# Table of density, volume per atom and band gap for crystals that contain thallium

Each row is one of 13 crystals that contain thallium. The columns hold density, volume per atom and band gap. The values come from r2SCAN calculations run in the unnamed code. These calculations do not show whether each crystal can be made. Some of them exist only on paper.

```
crystal      structure  density (g/cm³)  volume per atom (Å³)  band gap (eV)
AlIn3Tl2Sb6       C222             6.00                 34.87          0.000
Tl3AsSe2S           Cm             7.08                 29.42          0.981
Tl4Se3S           Fmm2             7.84                 28.77          0.456
K2TlBi3S6         C2/m             5.59                 27.29          1.392
Tl3Au            Pm-3n            12.49                 26.93          0.000
TlAs         CsCl type             9.52                 24.36          0.000
KIn2TlC2         P-6m2             6.30                 21.84          0.000
TlCuSnN2         P-4m2             7.61                 18.10          0.000
Ti12TlCd2Sn      P-6m2             6.52                 17.87          0.000
TlBiO3            Pbcm             8.59                 17.84          0.484
Ti12Zn2TlSn      P-6m2             6.23                 17.14          0.000
AlTlF4          P4/mmm             6.08                 13.99          4.750
AlTlNi6N2       P4/mmm             9.21                 11.02          0.000
```

The volume per atom ranges from 11.02 Å³ for AlTlNi6N2 to 34.87 Å³ for AlIn3Tl2Sb6. No clear trend links volume per atom and density in these data. To obtain density, divide the mean atomic mass by the volume per atom. Mass is in u and volume in Å³. The factor 1.6605 converts the result to g/cm³.